VASP 6.6.1 calculations with r2SCAN give the maximum gap near the Fermi level, defect formation energy and maximum shift of a host atom listed here for 17 oxygen interstitials.

<table>
<tr><th>crystal</th><th>crystal structure</th><th>defect</th><th>max. gap near the Fermi level (eV)</th><th>defect formation energy (eV)</th><th>max. shift of a host atom (Å)</th></tr>
<tr><td>Mg2Si</td><td>antifluorite</td><td>O interstitial, cell of 25 atoms</td><td>0.202</td><td>−3.3</td><td>0.345</td></tr>
<tr><td>Al5As3P2</td><td>R3m</td><td>O interstitial, cell of 41 atoms</td><td>1.601</td><td>−2.1</td><td>0.386</td></tr>
<tr><td>ZrC</td><td>zinc blende</td><td>O interstitial, cell of 33 atoms</td><td>0.694</td><td>−2.0</td><td>0.139</td></tr>
<tr><td>Ga2InAs3</td><td>Pm</td><td>O interstitial, cell of 25 atoms</td><td>0.529</td><td>−1.0</td><td>0.430</td></tr>
<tr><td>GeSn2Te2Se</td><td>P3m1</td><td>O interstitial, cell of 25 atoms</td><td>0.320</td><td>−0.8</td><td>1.014</td></tr>
<tr><td>Mg2SeS</td><td>R3m</td><td>O interstitial, cell of 33 atoms</td><td>2.775</td><td>−0.7</td><td>0.718</td></tr>
<tr><td>SnPb4Se3S2</td><td>R-3m</td><td>O interstitial, cell of 31 atoms</td><td>0.351</td><td>−0.4</td><td>0.473</td></tr>
<tr><td>NaLi3S2</td><td>Fd-3m</td><td>O interstitial, cell of 25 atoms</td><td>3.346</td><td>0.6</td><td>0.476</td></tr>
<tr><td>KFeCl4</td><td>P2_1/c</td><td>O interstitial, cell of 25 atoms</td><td>1.659</td><td>0.7</td><td>0.757</td></tr>
<tr><td>KNa4Cl5</td><td>R-3m</td><td>O interstitial, cell of 31 atoms</td><td>3.949</td><td>1.3</td><td>0.477</td></tr>
<tr><td>MgO</td><td>zinc blende</td><td>O interstitial, cell of 33 atoms</td><td>3.892</td><td>1.5</td><td>0.767</td></tr>
<tr><td>ZrHf2TiO8</td><td>I-42m</td><td>O interstitial, cell of 25 atoms</td><td>3.482</td><td>1.9</td><td>0.760</td></tr>
<tr><td>TiGeO4</td><td>P-42_1m</td><td>O interstitial, cell of 25 atoms</td><td>2.459</td><td>2.1</td><td>0.476</td></tr>
<tr><td>SrSiO3</td><td>cubic perovskite</td><td>O interstitial, cell of 41 atoms</td><td>4.157</td><td>3.3</td><td>0.687</td></tr>
<tr><td>SnO2</td><td>I4_1/amd</td><td>O interstitial, cell of 31 atoms</td><td>1.784</td><td>4.9</td><td>0.570</td></tr>
<tr><td>C</td><td>diamond</td><td>O interstitial, cell of 55 atoms</td><td>4.183</td><td>8.2</td><td>0.386</td></tr>
<tr><td>Al2O3</td><td>R-3c</td><td>O interstitial, cell of 41 atoms</td><td>5.552</td><td>9.6</td><td>0.727</td></tr>
</table>

Where the defect formation energy is higher, the maximum gap near the Fermi level is usually larger too. Compare the O interstitial in SnO2 and the O interstitial in KNa4Cl5: the defect formation energy is higher for the O interstitial in SnO2 (4.9 eV, against 1.3 eV), but the maximum gap near the Fermi level is smaller (1.784 eV, against 3.949 eV). The tendency also fails for the O interstitial in GeSn2Te2Se and the O interstitial in Al5As3P2. With −0.8 eV against −2.1 eV, the O interstitial in GeSn2Te2Se has the higher defect formation energy, while its maximum gap near the Fermi level is smaller: 0.320 eV against 1.601 eV. All defects are neutral, and their energies are for atoms exchanged with the pure elements.